## Computed minimum optical phonon frequency, elastic constant C33 and lattice parameter a for crystals of space group P-4m2

The table lists 19 crystals of space group P-4m2 with their minimum optical phonon frequency, elastic constant C33 and lattice parameter a. All values come from LDA calculations run in GPAW.

| crystal | min. optical phonon at Γ (cm⁻¹) | C33 (GPa) | a (Å) |
|---|---|---|---|
| TiSiC2 | 259.2 | 311.33 | 3.16 |
| NbSiC2 | 193.9 | 327.46 | 3.17 |
| GaBP2 | 162.7 | 240.18 | 3.46 |
| InBP2 | 118.6 | 210.99 | 3.53 |
| GaAlP2 | 117.7 | 136.17 | 3.85 |
| Na2MgZnAs2 | 100.7 | 76.60 | 4.16 |
| Ge3C | 98.6 | 195.74 | 3.57 |
| ZnCdO2 | 94.3 | 169.77 | 3.30 |
| Si5Sn3 | 60.5 | 112.33 | 4.10 |
| CsRbMgSe2 | 51.6 | 45.80 | 4.82 |
| SiGe2Pb | 50.7 | 92.01 | 4.12 |
| InAlSb2 | 49.0 | 74.34 | 4.43 |
| ZnCdTe2 | 44.6 | 69.54 | 4.36 |
| InBSb2 | 43.8 | 117.62 | 4.01 |
| GaInSb2 | 43.0 | 75.10 | 4.40 |
| Ga3InSb4 | 40.0 | 79.35 | 4.35 |
| MgHgSe2 | 37.0 | 59.67 | 4.26 |
| HgCdSe2 | 28.5 | 68.99 | 4.27 |
| ZnHg3Te4 | 21.1 | 63.44 | 4.46 |

The minimum optical phonon frequency and the elastic constant C33 tend to move together. A higher minimum optical phonon frequency usually comes with a higher elastic constant C33. There can be exceptions. Compare CsRbMgSe2 with Ga3InSb4. The minimum optical phonon frequency is 51.6 cm⁻¹ for CsRbMgSe2 and 40.0 cm⁻¹ for Ga3InSb4. The elastic constant C33 is 45.80 GPa for CsRbMgSe2 and 79.35 GPa for Ga3InSb4. So here the trend breaks, since the elastic constant C33 of CsRbMgSe2 is lower.

Na2MgZnAs2 and InBSb2 are another case. Compare the minimum optical phonon frequency first: 100.7 cm⁻¹ for Na2MgZnAs2 and 43.8 cm⁻¹ for InBSb2. So Na2MgZnAs2 has the higher minimum optical phonon frequency. Now the elastic constant C33: 76.60 GPa for Na2MgZnAs2 and 117.62 GPa for InBSb2. So the elastic constant C33 of Na2MgZnAs2 is lower, which goes against the tendency. 3 of the crystals contain carbon. Their average minimum optical phonon frequency comes to 183.9 cm⁻¹. The other crystals average 66.5 cm⁻¹. In the table, TiSiC2 has the highest minimum optical phonon frequency. That value is 259.2 cm⁻¹. At the other end sits ZnHg3Te4, with 21.1 cm⁻¹.